This table gives the elastic constant C44 and elastic constant C12 of 16 crystals of space group Fm-3m as calculated with MACE-MPA-0 in MACE. Unlike the other columns, the mean atomic mass needs no calculation. It is fixed by the chemical formula.

| crystal | C44 (GPa) | mean atomic mass (u) | C12 (GPa) |
|---|---|---|---|
| K2NaCrF6 | 22.9 | 27 | 19.6 |
| Rb2PtH6 | 8.1 | 41 | 20.1 |
| CaLi6Cl8 | 22.4 | 24 | 21.8 |
| Li6MnCl8 | 22.9 | 25 | 24.5 |
| K2TaSbO6 | 98.2 | 48 | 62.5 |
| KLaSn2O6 | 76.6 | 51 | 75.7 |
| SrZr2PbO6 | 66.5 | 57 | 84.9 |
| Ba2ZrNbO6 | 64.5 | 55 | 86.4 |
| LiHf2BiO6 | 47.5 | 67 | 93.8 |
| Sc7ZrN8 | 179.4 | 32 | 101.5 |
| Sr2OsGeO6 | 80.2 | 53 | 108.2 |
| Ca2AlRuO6 | 72.0 | 30 | 111.3 |
| BaSrRu2O6 | 70.6 | 52 | 132.2 |
| MnFeNi6 | 133.2 | 58 | 162.5 |
| TaFe3 | 100.2 | 87 | 163.6 |
| NiW3 | 89.8 | 153 | 246.8 |

Crystals with a higher elastic constant C44 tend to have a higher elastic constant C12 as well. K2TaSbO6 and BaSrRu2O6 go against this tendency: K2TaSbO6 has the higher elastic constant C44 (98.2 GPa against 70.6 GPa), yet its elastic constant C12 is lower, 62.5 GPa against 132.2 GPa. The 3 crystals that contain lithium have a mean elastic constant C12 of 46.7 GPa, the others one of 105.8 GPa. No crystal here exceeds NiW3 in elastic constant C12, which reaches 246.8 GPa, and none falls below K2NaCrF6, which comes to 19.6 GPa.